## Crystals of space group P4mm: density, basal-plane product of resistivity and mean free path and lattice parameter a

Calculated values of density, basal-plane product of resistivity and mean free path and lattice parameter a follow for 8 crystals of space group P4mm. Method: r2SCAN. Program: the unnamed code. The mean atomic mass is not a calculated result. It follows from the formula.

```json
[
  {"crystal": "Ti2W2SiGe", "density (g/cm³)": 9.847, "basal-plane product of resistivity and mean free path (×10⁻¹⁶ Ω m²)": 10.253, "mean atomic mass (u)": 94.0, "a (Å)": 3.691},
  {"crystal": "Ni2Ir2SiGe", "density (g/cm³)": 13.132, "basal-plane product of resistivity and mean free path (×10⁻¹⁶ Ω m²)": 12.479, "mean atomic mass (u)": 100.4, "a (Å)": 3.548},
  {"crystal": "TiTaAlW", "density (g/cm³)": 11.111, "basal-plane product of resistivity and mean free path (×10⁻¹⁶ Ω m²)": 16.837, "mean atomic mass (u)": 109.9, "a (Å)": 3.281},
  {"crystal": "TaCuW2", "density (g/cm³)": 16.538, "basal-plane product of resistivity and mean free path (×10⁻¹⁶ Ω m²)": 20.049, "mean atomic mass (u)": 153.0, "a (Å)": 3.219},
  {"crystal": "NbAlRhW", "density (g/cm³)": 10.881, "basal-plane product of resistivity and mean free path (×10⁻¹⁶ Ω m²)": 9.338, "mean atomic mass (u)": 101.7, "a (Å)": 3.192},
  {"crystal": "TiCuRhW", "density (g/cm³)": 11.524, "basal-plane product of resistivity and mean free path (×10⁻¹⁶ Ω m²)": 10.668, "mean atomic mass (u)": 99.5, "a (Å)": 3.134},
  {"crystal": "NbAlCuRh", "density (g/cm³)": 8.398, "basal-plane product of resistivity and mean free path (×10⁻¹⁶ Ω m²)": 8.517, "mean atomic mass (u)": 71.6, "a (Å)": 2.886},
  {"crystal": "TiAlCoCu", "density (g/cm³)": 6.411, "basal-plane product of resistivity and mean free path (×10⁻¹⁶ Ω m²)": 10.312, "mean atomic mass (u)": 49.3, "a (Å)": 2.813}
]
```

In most cases, a larger basal-plane product of resistivity and mean free path goes with a higher density. Compare TiAlCoCu and NbAlRhW. Basal-plane product of resistivity and mean free path: 10.312 ×10⁻¹⁶ Ω m² and 9.338 ×10⁻¹⁶ Ω m². Density: 6.411 g/cm³ and 10.881 g/cm³. So TiAlCoCu has the larger basal-plane product of resistivity and mean free path but the lower density.

TaCuW2 has the largest basal-plane product of resistivity and mean free path in the table, at 20.049 ×10⁻¹⁶ Ω m². NbAlCuRh has the smallest, at 8.517 ×10⁻¹⁶ Ω m². Mean basal-plane product of resistivity and mean free path: 9.508 ×10⁻¹⁶ Ω m² for the 3 crystals that contain rhodium, 13.986 ×10⁻¹⁶ Ω m² for the rest.